Computed values: mean nearest-neighbour distance, transverse speed of sound and elastic constant C33 of crystals of four elements

Below are 11 crystals of four elements. For each, the mean nearest-neighbour distance, transverse speed of sound and elastic constant C33 were calculated. The calculations used PBEsol in the unnamed code.

```
crystal              mean nearest-neighbour distance (Å)  transverse speed of sound (km/s)  C33 (GPa)
Sc3Al3Ga2Pt (P-62m)                                2.653                             3.673      201.0
CuPtIrRu (P3m1)                                    2.618                             2.563      421.8
ScTaMnCo (P4mm)                                    2.605                             2.776      298.1
TaAlNiIr (P4mm)                                    2.556                             2.848      337.0
TaWMoAs3 (P3m1)                                    2.549                             3.103      397.8
GaIn3As2P2 (P-4m2)                                 2.523                             2.497       92.7
AlInAsP (P3m1)                                     2.472                             2.803      140.5
Zn5TeSeS3 (R3m)                                    2.368                             2.488      128.9
Ti3SnPb2O9 (P-3m1)                                 2.114                             3.562      320.4
Nb2Cr2CN (P4mm)                                    2.040                             4.649      523.4
ScGaCu2O4 (P-3m1)                                  1.879                             3.090      441.0
```

For Sc3Al3Ga2Pt, the mean nearest-neighbour distance is 2.653 Å. No other crystal here reaches that. At the other end stands ScGaCu2O4, with 1.879 Å. The table shows no clear relation between the elastic constant C33 and the mean nearest-neighbour distance.